For 15 point defects in crystals that contain silicon, the defect formation energy, density of states near the Fermi level and maximum shift of a host atom have been calculated with PBE, using VASP 6.6.1. The results are collected in the table below.

```
crystal,crystal structure,defect,defect formation energy (eV),DOS within 0.4 eV of the Fermi level (states/eV per atom),max. shift of a host atom (Å)
Mo3Si,Pm-3n,"Si vacancy, cell of 31 atoms",3.41,0.498,0.029
Hf5Si3,P6_3/mcm,"Hf vacancy (15-fold site), cell of 31 atoms",2.39,0.518,0.087
HfTiSi4,Amm2,"Si vacancy (site 3 of 4), cell of 29 atoms",1.39,0.301,0.103
NiPtIr2Si4,Pm,"Si vacancy (site 3 of 4), cell of 31 atoms",2.75,0.302,0.133
CoNiSi2As2,R3m,"Si vacancy (next to 6 As, 3 Co and 1 Ni), cell of 23 atoms",0.09,0.480,0.137
Pt2Si,I4/mmm,"Pt-on-Si antisite, cell of 24 atoms",4.58,0.404,0.143
HfTi2TaSi8,Pm,"Si vacancy (site 4 of 8), cell of 23 atoms",0.88,0.303,0.145
ZrSi,Cmcm,"O interstitial, cell of 25 atoms",-2.00,0.362,0.159
CrSi2,I4/mmm,"H interstitial, cell of 28 atoms",1.34,0.176,0.159
ZrTi3Si8,Amm2,"Si vacancy (next to 6 Si, 4 Ti and 2 Zr), cell of 35 atoms",1.01,0.316,0.216
SiGe4C5,Cm,"Si-on-C antisite (site 1 of 5), cell of 30 atoms",0.33,0.043,0.254
TaWSi2C4,P3m1,"Cu interstitial, cell of 33 atoms",2.11,0.326,0.284
Ni3RuSi8,Pm-3m,"Ni vacancy, cell of 23 atoms",2.25,0.261,0.339
SnGeSiC,P3m1,"Ge vacancy, cell of 35 atoms",1.78,0.148,0.369
SiGeSn2,R3m,"O interstitial, cell of 29 atoms",-2.95,0.191,0.519
```

Where the maximum shift of a host atom is larger, the density of states near the Fermi level is usually lower. One departure from the trend concerns the O interstitial in ZrSi and the Si vacancy in HfTiSi4. With a maximum shift of a host atom of 0.159 Å, the O interstitial in ZrSi lies above the Si vacancy in HfTiSi4 at 0.103 Å, but its density of states near the Fermi level, 0.362 states/eV per atom, is higher than that of the Si vacancy in HfTiSi4, 0.301 states/eV per atom.

Among all entries, the density of states near the Fermi level is highest for the Hf vacancy in Hf5Si3, with 0.518 states/eV per atom, and lowest for the Si-on-C antisite in SiGe4C5, with 0.043 states/eV per atom. The 3 crystals that contain germanium have a mean density of states near the Fermi level of 0.127 states/eV per atom, compared with 0.354 states/eV per atom for the others.

The defects are neutral, and their energies refer to atoms exchanged with the pure elements.